I calculated the maximum atomic spin moment and maximum gap near the Fermi level of 7 point defects in crystals that contain lead with r2SCAN+rVV10 in the unnamed code, and the table below lists the results. Geometries: relaxed earlier with PBEsol, then kept fixed for these calculations.

```
crystal     crystal structure                                                             defect  max. spin moment of an atom (μB)  max. gap near the Fermi level (eV)
Sn3PbO4                     –                  Sn vacancy (site 1 of 2), sheet, cell of 31 atoms                               0.1                               2.308
WPbO4                  I4_1/a                                          N-doped, cell of 24 atoms                               0.3                               2.645
PbCl2                    Pnma                         Cl vacancy (3-fold site), cell of 23 atoms                               0.2                               2.564
ScTaPb2O6                Amm2                                         In-doped, cell of 40 atoms                               0.2                               1.004
PbClF                    Pmmn  Se-doped, −2% biaxial strain in the (100) plane, cell of 24 atoms                               0.4                               2.559
BaTaAlPbO6              F-43m                                          N-doped, cell of 30 atoms                               0.6                               2.149
HfTiPb2O6                Pmm2                                         Nb-doped, cell of 40 atoms                               0.2                               2.597
```

The maximum gap near the Fermi level runs from 1.004 eV for In-doped ScTaPb2O6 up to 2.645 eV for N-doped WPbO4. The maximum gap near the Fermi level does not follow the maximum atomic spin moment in any obvious way here.